**Calculated values of band gap and bulk modulus for a set of crystals of space group P-3m1 that contain sulfur**

Each row below is one of 6 crystals of space group P-3m1 that contain sulfur, with its band gap and bulk modulus as calculated by the unnamed code using r2SCAN+rVV10.

| crystal | band gap (eV) | bulk modulus (GPa) |
|---|---|---|
| MnGa2S4 | 0.4 | 43 |
| Ga2CoS4 | 0.0 | 47 |
| Ga2SeS | 1.7 | 34 |
| NbSnS4 | 0.0 | 41 |
| Ga2CuS4 | 0.0 | 45 |
| In2SeS | 1.0 | 30 |

Crystals with a higher bulk modulus tend to have a smaller band gap, though not in every case. One exception is MnGa2S4. Its bulk modulus is higher than that of NbSnS4 (43 GPa against 41 GPa), yet its band gap is larger (0.4 eV against 0.0 eV).